### Mean nearest-neighbour distance and density in crystals that contain iron, computed values

Here you find calculated mean nearest-neighbour distance and density for 8 crystals that contain iron. The method is PET-OMat-S, and the program is UPET. The mean atomic mass does not come from the calculations. You can get it from the formula alone.

| crystal | mean nearest-neighbour distance (Å) | mean atomic mass (u) | density (g/cm³) |
|---|---|---|---|
| K2FeAgF6 (Fm-3m) | 2.227 | 36 | 3.6 |
| FeSi2 (I4/mcm) | 2.415 | 37 | 5.0 |
| MnFe2Co2 (C2/m) | 2.448 | 57 | 8.2 |
| Fe3Sn2 (R-3m) | 2.601 | 81 | 8.3 |
| MnFe2Co (Pmmm) | 2.492 | 56 | 8.4 |
| Fe8Co5Pd3 (Cmm2) | 2.451 | 66 | 8.8 |
| FeNi6 (C2/m) | 2.477 | 58 | 8.9 |
| CrFePt2 (Pmmm) | 2.662 | 125 | 15.5 |

Crystals with a higher mean atomic mass tend to have a larger mean nearest-neighbour distance as well. Not all crystals follow it. Fe8Co5Pd3 has a higher mean atomic mass than MnFe2Co, 66 u versus 56 u. Its mean nearest-neighbour distance, however, is smaller: 2.451 Å versus 2.492 Å.